### Calculated volume per atom, formation energy and density of crystals of space group Fd-3m

This page collects calculated volume per atom, formation energy and density for 8 crystals of space group Fd-3m. The calculations used PBE as implemented in SIESTA.

```
crystal   volume per atom (Å³)  formation energy (eV/atom)  density (g/cm³)
Lu2Ge2O7                 11.34                      -2.626            8.082
Ge3N4                    10.50                       0.011            6.190
Sc2Sn2O7                 12.29                      -2.341            5.394
Ni3S4                    15.01                      -0.469            4.810
NaSn2                    30.94                       0.032            4.658
BaSrF4                   18.53                      -4.109            4.494
SnO2                     30.47                      -0.935            2.737
LiAl                     16.14                      -0.192            1.745
```

At the two ends of the density range are Lu2Ge2O7, with 8.082 g/cm³, and LiAl, with 1.745 g/cm³. Sorting by volume per atom roughly reverses the order by density: a larger volume per atom mostly goes with a lower density. NaSn2 goes against this tendency. Its volume per atom is larger than that of LiAl (30.94 Å³ against 16.14 Å³), yet its density is higher (4.658 g/cm³ against 1.745 g/cm³). NaSn2 has the larger volume per atom but still the higher density. The reason is its mean atomic mass of 86.8 u, against 17.0 u for LiAl. Density is mass over volume, and here the mass difference dominates.